Formation energy and volume per atom of crystals of space group Pmm2

The table below gives formation energy and volume per atom for 14 crystals of space group Pmm2, all calculated with SevenNet-l3i5 using SevenNet.

| crystal | formation energy (eV/atom) | volume per atom (Å³) |
|---|---|---|
| Hf3TiO8 | -3.33 | 11.08 |
| Zr2HfTiO8 | -3.22 | 11.23 |
| Zr3TiO8 | -3.18 | 11.47 |
| MnCoNiPt | -0.08 | 12.68 |
| SrMgHfTiO6 | -3.03 | 13.60 |
| BaSrHfTiO6 | -3.24 | 13.76 |
| ZrTiSnPbO6 | -2.35 | 14.53 |
| Zn3Ga2Pt3 | -0.45 | 15.22 |
| Ca3ZnO4 | -2.47 | 15.47 |
| HfTa3Se5O3 | -1.39 | 20.24 |
| Al3GaAs2P2 | -0.53 | 22.04 |
| Y2Zn4CoPb4 | -0.18 | 22.58 |
| In3As2P | -0.24 | 28.58 |
| Sn8Te3Se3S2 | -0.35 | 29.38 |

Sorting by volume per atom puts the crystals roughly, but not exactly, in order of rising formation energy. One exception is HfTa3Se5O3: its volume per atom is larger than that of MnCoNiPt (20.24 Å³ against 12.68 Å³), yet its formation energy is lower (-1.39 eV/atom against -0.08 eV/atom). Mean formation energy: -2.78 eV/atom for the 8 crystals that contain oxygen, -0.30 eV/atom for all others. With almost equal volumes per atom, 15.22 Å³ for Zn3Ga2Pt3 and 15.47 Å³ for Ca3ZnO4, the two still differ clearly in formation energy: -0.45 eV/atom against -2.47 eV/atom.

Whether these crystals can all be made is outside what the calculations show, and a few of them exist only on paper.